Computed outward shift of the neighbours and defect formation energy for a set of silicon vacancies

Below are 16 silicon vacancies with their outward shift of the neighbours and defect formation energy. All values were calculated with PET-OMAD-S using UPET.

```
crystal     crystal structure                                                               defect  mean outward shift of neighbours (Å)  defect formation energy (eV)
Si5GeSn2                  R3m                          Si vacancy (next to 4 Sn), cell of 31 atoms                                  −0.4                           0.9
Si3Ge2Sn                 Imm2                           Si vacancy (site 3 of 3), cell of 29 atoms                                  −0.5                           1.0
Zr2HfTiSi8                 Cm                           Si vacancy (site 2 of 6), cell of 23 atoms                                  −0.1                           1.2
PdPt7Si7Ge                 Pm                           Si vacancy (site 4 of 7), cell of 31 atoms                                   0.0                           1.4
NbW2Si6                  C222            Si vacancy (next to 3 Nb, 5 Si and 2 W), cell of 35 atoms                                   0.0                           1.5
Ta2Si            antifluorite                                         Si vacancy, cell of 23 atoms                                  −0.2                           2.4
SiGe7                    Pmm2  Si vacancy, +3% biaxial strain in the (100) plane, cell of 31 atoms                                  −0.3                           2.5
Si4Ge3                     Cm                           Si vacancy (site 2 of 8), cell of 27 atoms                                  −0.3                           2.5
Pd6Si2Ge                   P3                           Si vacancy (site 2 of 2), cell of 26 atoms                                  −0.1                           2.6
SiP2                     Pa-3                                         Si vacancy, cell of 23 atoms                                  −0.1                           2.8
NbPt2Si3               Pmc2_1           Si vacancy (next to 2 Nb, 4 Pt and 2 Si), cell of 23 atoms                                   0.0                           3.0
HfReSi                  P-62m                           Si vacancy (9-fold site), cell of 26 atoms                                   0.0                           3.8
TiSiC2                 P6_3mc                                         Si vacancy, cell of 31 atoms                                   0.6                           4.9
NbSi2C3                  P3m1                           Si vacancy (site 2 of 2), cell of 23 atoms                                   0.2                           6.1
MoSiC2                   P3m1                           Si vacancy (site 2 of 2), cell of 31 atoms                                   0.3                           6.4
SiC                       R3m                           Si vacancy (site 5 of 5), cell of 39 atoms                                   0.2                           7.0
```

Where the defect formation energy is higher, the outward shift of the neighbours is mostly larger too. The Si vacancy in SiGe7 and the Si vacancy in Zr2HfTiSi8 do not fit. The defect formation energy is higher for the Si vacancy in SiGe7 (2.5 eV against 1.2 eV), while the outward shift of the neighbours of the Si vacancy in SiGe7 is smaller (−0.3 Å against −0.1 Å). The trend fails for the Si vacancy in Si4Ge3 and the Si vacancy in PdPt7Si7Ge as well: although the Si vacancy in Si4Ge3 has the higher defect formation energy of the two (2.5 eV, compared with 1.4 eV for the Si vacancy in PdPt7Si7Ge), its outward shift of the neighbours of −0.3 Å is smaller than the 0.0 Å of the Si vacancy in PdPt7Si7Ge. Of all entries, the Si vacancy in SiC has the highest defect formation energy, at 7.0 eV, and the Si vacancy in Si5GeSn2 the lowest, at 0.9 eV. Defect energies: neutral defects, with atoms exchanged with the pure elements.